## Table of distance to the site's neighbours, change in volume per atom and substitution energy for phosphorus-doped crystals

Below are 13 phosphorus-doped crystals with their distance to the site's neighbours, change in volume per atom and substitution energy, each calculated with SevenNet-l3i5 using SevenNet.

```
crystal      crystal structure                                                              defect  mean distance to neighbours (Å)  change in volume (%)  substitution energy (eV)
HfTiCN                     R3m                                           P-doped, cell of 28 atoms                            2.407                   3.1                       0.7
Ge                     diamond                                           P-doped, cell of 32 atoms                            2.441                  -0.5                       0.1
Ag2HgGeTe3S                 Cm                                           P-doped, cell of 32 atoms                            2.422                  -0.3                       0.8
ZnGeO3                    Pnma                                           P-doped, cell of 40 atoms                            2.252                   3.7                       4.6
ThSiS                   I4/mmm                                           P-doped, cell of 30 atoms                            2.891                   0.3                       1.4
Ta2O5                     Cmmm                                           P-doped, cell of 28 atoms                            2.042                   4.0                       6.7
TaNbO5                  P2_1/m                                           P-doped, cell of 28 atoms                            2.305                   3.5                       5.7
SiGeO4                  C222_1                                           P-doped, cell of 24 atoms                            2.223                   6.2                       4.9
TiO2                    P3_121                                           P-doped, cell of 27 atoms                            2.364                   0.4                       5.1
SiC                   wurtzite                                           P-doped, cell of 48 atoms                            2.189                   2.4                       1.4
Ge3TeSeS                    Cm                                           P-doped, cell of 24 atoms                            2.492                  -1.9                       0.8
IrRuO4                    Cmmm  P-doped, −1.5% biaxial strain in the (100) plane, cell of 24 atoms                            2.195                   2.5                       2.5
Pb4SeS3                   Pmmm                                           P-doped, cell of 32 atoms                            2.953                  -1.0                       1.3
```

As a rule, a larger distance to the site's neighbours goes with a smaller change in volume per atom in this table. One exception: P-doped ZnGeO3 has a larger distance to the site's neighbours than P-doped SiC (2.252 Å against 2.189 Å), while its change in volume per atom is larger (3.7 % against 2.4 %). Another pair runs against the tendency: P-doped ThSiS has the larger distance to the site's neighbours (2.891 Å, against 2.441 Å for P-doped Ge) but the larger change in volume per atom (0.3 %, against -0.5 %). P-doped SiGeO4 (2.223 Å) and P-doped IrRuO4 (2.195 Å) nearly match in distance to the site's neighbours. In change in volume per atom they differ clearly, 6.2 % against 2.5 %. The largest change in volume per atom belongs to P-doped SiGeO4, the smallest to P-doped Ge3TeSeS. Averaged over the 4 crystals that contain sulfur, the change in volume per atom is -0.7 %. The remaining crystals average 2.8 %.

The pure elements serve as the reservoir for exchanged atoms, and every defect is neutral.